Results for crystals of space group F-43m: shear modulus, minimum optical phonon frequency and elastic constant C11

The following table gives calculated values for 8 crystals of space group F-43m: the shear modulus, minimum optical phonon frequency and elastic constant C11, obtained with SevenNet-0 in SevenNet.

| crystal | shear modulus (GPa) | min. optical phonon at Γ (cm⁻¹) | C11 (GPa) |
|---|---|---|---|
| MgAl4CdO8 | 67.4 | 149 | 226 |
| ScNbFe4 | 53.1 | 105 | 218 |
| ScTiCo4 | 43.3 | 106 | 200 |
| ScHfCo4 | 42.9 | 91 | 194 |
| ScZrCo4 | 41.9 | 105 | 188 |
| TaMnAlPt | 27.5 | 111 | 194 |
| MgAg4Sn | 17.2 | −34 | 87 |
| Li4NiF7 | 11.2 | 70 | 53 |

As a tendency, a higher elastic constant C11 goes with a higher minimum optical phonon frequency. A few crystals may depart from it. Not every pair follows the tendency. ScNbFe4 has the higher elastic constant C11 (218 GPa, compared with 194 GPa for TaMnAlPt), yet its minimum optical phonon frequency is lower (105 cm⁻¹, compared with 111 cm⁻¹). The highest minimum optical phonon frequency belongs to MgAl4CdO8, at 149 cm⁻¹. The lowest minimum optical phonon frequency belongs to MgAg4Sn, at −34 cm⁻¹.

When the table lists a phonon frequency below zero, that frequency is in fact imaginary, which tells us that the structure is not stable in this form.